Listed here are 11 crystals of two elements together with their Fermi velocity and density of states near the Fermi level. The values were computed with PBE in FLEUR. Before these calculations, the structures were relaxed with PBEsol, which is not the method used here. The mean atomic mass requires no calculation of the kind described here. It is fixed by the formula.

```
crystal	mean Fermi velocity (×10⁵ m/s)	mean atomic mass (u)	DOS within 0.2 eV of the Fermi level (states/eV per atom)
MgHg2 (I4/mmm)	10.283	142	0.27
AlPt (R-3m)	9.696	111	0.27
AlCu (CsCl type)	8.883	45	0.32
InPd (R-3m)	8.658	111	0.37
GeSn (P-3m1)	4.360	96	0.23
MgNb3 (Cu3Au type)	3.412	76	1.35
Co3Ru (R-3m)	3.026	69	1.35
CuRh (WC type)	2.832	83	1.31
MnFe3 (P2/m)	2.721	56	1.05
NaS (rock salt)	2.074	28	1.82
DyAl (CsCl type)	0.414	95	7.43
```

As a tendency, the crystals whose Fermi velocity is higher show a lower density of states near the Fermi level. Compared with MnFe3, MgNb3 has a higher Fermi velocity, 3.412 ×10⁵ m/s against 2.721 ×10⁵ m/s. Its density of states near the Fermi level, however, is higher: 1.35 states/eV per atom against 1.05 states/eV per atom. Of all entries, DyAl has the highest density of states near the Fermi level (7.43 states/eV per atom) and GeSn the lowest (0.23 states/eV per atom).